Crystals of space group R-3m: volume per atom and density

With PBEsol+D4 in VASP, the volume per atom and density were calculated for 9 crystals of space group R-3m. The table collects the results. The column for mean atomic mass comes straight from the formula of each crystal, not from the calculations.

\begin{tabular}{lrrr}
\hline
crystal & volume per atom (Å³) & mean atomic mass (u) & density (g/cm³) \\
\hline
VWC2 & 9.44 & 64.70 & 11.4 \\
NaCrO2 & 10.01 & 26.75 & 4.4 \\
MoS2 & 16.33 & 53.36 & 5.4 \\
Cu2IBr & 19.59 & 83.47 & 7.1 \\
As & 20.21 & 74.92 & 6.2 \\
Bi2Se3 & 27.09 & 130.97 & 8.0 \\
Sb & 28.92 & 121.76 & 7.0 \\
Te & 30.19 & 127.60 & 7.0 \\
Bi & 33.26 & 208.98 & 10.4 \\
\hline
\end{tabular}

Of all entries, Bi has the largest volume per atom (33.26 Å³) and VWC2 the smallest (9.44 Å³). Sorting by volume per atom brings out a trend: the mean atomic mass is mostly higher where the volume per atom is larger, even if not in every case. Against this tendency, NaCrO2 has a larger volume per atom than VWC2 (10.01 Å³ against 9.44 Å³) but a lower mean atomic mass (26.75 u against 64.70 u).